**Crystals of space group I4/mmm that contain silicon, Poisson's ratio, elastic constant C12 and formation energy**

For 12 crystals of space group I4/mmm that contain silicon I calculated the Poisson's ratio, elastic constant C12 and formation energy with MACE-MPA-0, running the calculations in MACE 0.3.16. The table lists the results.

```
crystal      Poisson's ratio  C12 (GPa)  formation energy (eV/atom)
Ru2MoSi6                0.31      192.6                       -0.32
TaNi2Si2                0.37      164.6                       -0.49
Mn3Ga2Co6Si             0.27       51.6                       -0.32
Co2Ni3Si10              0.35      116.9                       -0.43
WSi2                    0.23      210.6                       -0.37
SrMnSi2                 0.30       43.0                       -0.21
Ta2MoSi6                0.23      157.5                       -0.45
TaW3Si8                 0.24      113.9                       -0.37
NbNi2Si2                0.33      150.5                       -0.58
Co3Ni2Si10              0.34      108.1                       -0.46
K2La2Si3O10             0.24      102.9                       -2.83
ThCo2Si2                0.27       91.5                       -0.81
```

- In this table WSi2 reaches the highest elastic constant C12, 210.6 GPa, while SrMnSi2 has the lowest elastic constant C12, 43.0 GPa.
- Across this table, the elastic constant C12 shows no clear dependence on the formation energy.
- I split the table into the 4 crystals that contain cobalt and the others. The mean elastic constant C12 is 92.0 GPa for the first group and 141.9 GPa for the second.